**Crystals of space group P3m1: volume per atom and band gap**

Logged here are 7 crystals of space group P3m1 with their volume per atom and band gap, computed at the PW91 level using SIESTA 5.4.2. No calculation was needed for the mean atomic mass, which is fixed by the formula. Band gaps calculated with PW91 are usually smaller than measured ones.

<table>
<tr><th>crystal</th><th>mean atomic mass (u)</th><th>volume per atom (Å³)</th><th>band gap (eV)</th></tr>
<tr><td>Hg6SeS5</td><td>120</td><td>26.71</td><td>0.00</td></tr>
<tr><td>Cd6SeS5</td><td>76</td><td>26.23</td><td>0.86</td></tr>
<tr><td>GaInP2</td><td>62</td><td>23.99</td><td>0.40</td></tr>
<tr><td>In2PN</td><td>69</td><td>21.40</td><td>0.00</td></tr>
<tr><td>Zn6SeS5</td><td>53</td><td>20.56</td><td>1.74</td></tr>
<tr><td>Cu2AgSb</td><td>89</td><td>17.54</td><td>0.00</td></tr>
<tr><td>ScGa2B3N6</td><td>25</td><td>9.25</td><td>1.41</td></tr>
</table>

Taken across the table, the crystals with the higher mean atomic mass mostly show the smaller band gap. It does not hold for Cd6SeS5 against GaInP2: mean atomic mass 76 u against 62 u, but band gap 0.86 eV against 0.40 eV, so the band gap of Cd6SeS5 is larger. Zn6SeS5 1.74 eV, Cd6SeS5 0.86 eV, Hg6SeS5 0.00 eV: here one element moves down its group whilst the others stay fixed, and each step brings a fall in band gap.